### Elastic constant C44 and minimum direct gap across a set of crystals of space group I-4

Below are the elastic constant C44 and minimum direct gap of 18 crystals of space group I-4. All values come from calculations with PBE in the unnamed code.

```
crystal     C44 (GPa)  minimum direct gap (eV)
Si5GeC4           176                    1.048
Mg2SiSnN4         121                    2.324
BPO4               64                    7.404
AlCuSiSe4          34                    1.664
ZnAl2Se4           34                    2.150
LiIn2CuS4          30                    0.733
Ga2HgS4            30                    1.549
Li2CdSiS4          27                    3.265
ZnHgSiSe4          25                    1.290
SiGeO4             24                    4.656
ZrZnCu2S4          23                    1.341
GaPO4              22                    4.874
Li2CdSiSe4         21                    2.403
ZnHgSiTe4          21                    1.068
AlPO4              19                    5.665
GaInHgTe4          19                    0.609
Li2CdSiTe4         16                    1.735
InPS4              15                    2.440
```

- At 7.404 eV, the minimum direct gap of BPO4 is the largest in the set. That of GaInHgTe4, 0.609 eV, is the smallest.
- Between the minimum direct gap and the elastic constant C44, no clear relation can be seen in these results.
- Of the entries, 4 contain oxygen, and their mean minimum direct gap is 5.650 eV, compared with 1.687 eV for the remaining crystals.
- For Li2CdSiS4 3.265 eV, Li2CdSiSe4 2.403 eV, Li2CdSiTe4 1.735 eV, which differ only in one element taken further down its group, the minimum direct gap goes down at each step.
- Consider Si5GeC4 and ZnHgSiTe4: the minimum direct gaps are nearly equal, 1.048 eV and 1.068 eV, but the elastic constants C44 are 176 GPa and 21 GPa.